Table of ionisation energy, minimum direct gap and electron affinity for films that contain sulfur

Below are 7 films that contain sulfur with their ionisation energy, minimum direct gap and electron affinity. All values are calculated, with r2SCAN+rVV10 in VASP. The structures used here were relaxed beforehand with r2SCAN.

```
crystal         crystal structure    film  ionisation energy (eV)  minimum direct gap (eV)  electron affinity (eV)
Mg2SeS(110)                P4/mmm   5.3 Å                     6.0                     3.51                   2.536
ZnS(110)              zinc blende   3.8 Å                     6.3                     3.30                   3.030
KInS2(11-20)                 R-3m   7.8 Å                     5.5                     2.99                   2.556
TlBS3(010)                 P2_1/c   5.9 Å                     4.9                     2.78                   2.457
BaAg2SnS4(010)               I222   7.1 Å                     5.9                     2.00                   3.940
TlS(100)                   I4/mcm   7.7 Å                     6.1                     1.78                   4.384
HgS(110)              zinc blende  12.5 Å                     5.8                     0.69                   5.086
```

Of the crystals listed, Mg2SeS(110) has the largest minimum direct gap (3.51 eV) and HgS(110) the smallest minimum direct gap (0.69 eV). Where the minimum direct gap is larger, the electron affinity tends to be smaller. The tendency does not hold for ZnS(110) and TlBS3(010). The minimum direct gap of ZnS(110) is larger (3.30 eV against 2.78 eV), but its electron affinity (3.030 eV) is larger than that of TlBS3(010) (2.457 eV).